Point defects in crystals that contain tantalum: distance to the site's neighbours, density of states near the Fermi level and change in volume per atom

This report covers 10 point defects in crystals that contain tantalum. Their distance to the site's neighbours, density of states near the Fermi level and change in volume per atom were obtained from rVV10 calculations carried out with the unnamed plane-wave code.

```
crystal	crystal structure	defect	mean distance to neighbours (Å)	DOS within 0.4 eV of the Fermi level (states/eV per atom)	change in volume (%)
Hf2TaSnS8	P3m1	Ti-doped, cell of 48 atoms	2.4812	0.2	-0.86
TaPt3Se4S4	P3m1	Br-doped, cell of 36 atoms	2.9043	0.3	0.98
TaWMoS6	P3m1	Te-doped, cell of 36 atoms	2.7512	0.3	2.28
TaSn2Se4S2	P3m1	N-doped, cell of 36 atoms	2.0563	0.3	-0.52
TaWO4	P-6m2	Nb-doped, cell of 24 atoms	2.1047	0.3	0.12
Ta2Sn3Se10	C2/m	In-doped, cell of 30 atoms	2.8131	0.3	0.29
Ta2W2TeS7	P3m1	Al-doped, cell of 48 atoms	2.7091	0.4	0.54
TaS2	R3m	Nb-doped, cell of 24 atoms	2.5100	0.5	-0.07
Ta2MoTe2Se4	P3m1	Sb-doped, cell of 36 atoms	2.8197	0.6	-0.39
TaSe2	P6_3/mmc	N-doped, cell of 24 atoms	2.0412	0.6	-1.62
```

The change in volume per atom and the distance to the site's neighbours broadly move together here. Where the change in volume per atom is larger, the distance to the site's neighbours is mostly larger too. Compare Al-doped Ta2W2TeS7 with Sb-doped Ta2MoTe2Se4. Although Al-doped Ta2W2TeS7 has a larger change in volume per atom (0.54 % versus -0.39 %), its distance to the site's neighbours is smaller (2.7091 Å versus 2.8197 Å). The change in volume per atom spans the range from -1.62 % for N-doped TaSe2 to 2.28 % for Te-doped TaWMoS6.